**Band gap, effective electron mass and effective hole mass for a set of crystals of space group Cm**

The band gap, effective electron mass and effective hole mass of 6 crystals of space group Cm were calculated with vdW-DF2 in SIESTA, and the results are collected in the following table. The crystal structures used here had previously been relaxed with PBE. No calculation is needed for the mean atomic mass, which follows from the composition given by the formula.

| crystal | band gap (eV) | electron mass (mₑ) | mean atomic mass (u) | hole mass (mₑ) |
|---|---|---|---|---|
| YAl2InN4 | 1.88 | 0.22 | 39 | 0.7 |
| ScAlIn2N4 | 1.39 | 0.20 | 45 | 1.4 |
| AlGaIn2N4 | 0.88 | 0.12 | 48 | 0.3 |
| YAlIn2N4 | 0.83 | 0.16 | 50 | 1.4 |
| AlIn2BN4 | 0.73 | 0.17 | 40 | 1.3 |
| YGa2InN4 | 0.53 | 0.10 | 50 | 0.6 |

With 1.88 eV, YAl2InN4 has the largest band gap of all entries, whereas the band gap of YGa2InN4, 0.53 eV, is the smallest. A larger effective electron mass is, for most entries, accompanied by a larger band gap. This does not apply to every pair. AlIn2BN4 has a larger effective electron mass than AlGaIn2N4 (0.17 mₑ and 0.12 mₑ) and nevertheless a smaller band gap (0.73 eV and 0.88 eV).